UPET was used with PET-OMAD-S+D3(BJ) to calculate bulk modulus, estimated Vickers hardness and density. The calculations cover 8 crystals of space group Imm2. The table below gives the results.

| crystal | bulk modulus (GPa) | estimated Vickers hardness (GPa) | density (g/cm³) |
|---|---|---|---|
| Ga2In3As5 | 62.4 | 4.25 | 5.677 |
| In5As2P3 | 64.9 | 4.33 | 5.275 |
| AlGaInAs3 | 66.2 | 4.58 | 5.077 |
| Al3In2As5 | 66.4 | 4.53 | 4.720 |
| Ga2In3AsP4 | 71.8 | 4.95 | 4.918 |
| Ga5As2P3 | 78.1 | 6.44 | 4.797 |
| Al5As2P3 | 81.1 | 5.97 | 3.011 |
| Al4B4SbAsP6 | 106.2 | 8.03 | 3.401 |

The data show an inverse tendency. A higher density generally comes with a lower bulk modulus. The tendency does not hold for every pair. For Ga2In3AsP4, the density is higher than for Al3In2As5 (4.918 g/cm³ and 4.720 g/cm³), but the bulk modulus is higher (71.8 GPa and 66.4 GPa).